# Films with (110) faces: minimum direct gap and mean nearest-neighbour distance

Below are the minimum direct gap and mean nearest-neighbour distance of 14 films with (110) faces. The values are results of r2SCAN calculations carried out with the unnamed plane-wave code.

| crystal | crystal structure | film | minimum direct gap (eV) | mean nearest-neighbour distance (Å) |
|---|---|---|---|---|
| In2SbAs(110) | I-42d | 11.2 Å | 0.91 | 2.684 |
| GaAlSb2(110) | I-42d | 13.0 Å | 1.27 | 2.650 |
| GaSb(110) | zinc blende | 17.1 Å | 0.85 | 2.645 |
| CuI(110) | zinc blende | 8.4 Å | 2.13 | 2.541 |
| InP(110) | zinc blende | 10.4 Å | 1.46 | 2.536 |
| ZnCdO2(110) | P4/mmm | 9.0 Å | 1.95 | 2.163 |
| CaZn2CdO4(110) | – | 9 Å, Ca at the surface | 1.76 | 2.152 |
| Cs3AlF6(110) | Fm-3m | 13.0 Å | 5.90 | 2.151 |
| HfO2(110) | P4_2/mnm | 13.8 Å | 4.42 | 2.011 |
| ZnO(110) | P4_2/mnm | 17.6 Å | 1.33 | 1.916 |
| Ca2Ge3O8(110) | C2/m | 15.4 Å | 3.78 | 1.892 |
| Y2Si2O7(110) | C2/m | 16.3 Å | 4.87 | 1.735 |
| SnSiO4(110) | C222_1 | 5.1 Å | 3.63 | 1.696 |
| SiO2(110) | C222_1 | 4.3 Å | 6.44 | 1.622 |

There is a tendency for the mean nearest-neighbour distance to be smaller in crystals whose minimum direct gap is larger. The trend is broken by CuI(110) and ZnO(110). With 2.13 eV, CuI(110) has a larger minimum direct gap than ZnO(110) with 1.33 eV, but the mean nearest-neighbour distance of CuI(110) (2.541 Å) is larger than that of ZnO(110) (1.916 Å). With 6.44 eV, SiO2(110) has the largest minimum direct gap in the table, while GaSb(110) has the smallest, 0.85 eV. Separating the 3 crystals that contain silicon from the others gives mean minimum direct gaps of 4.98 eV and 2.34 eV, respectively.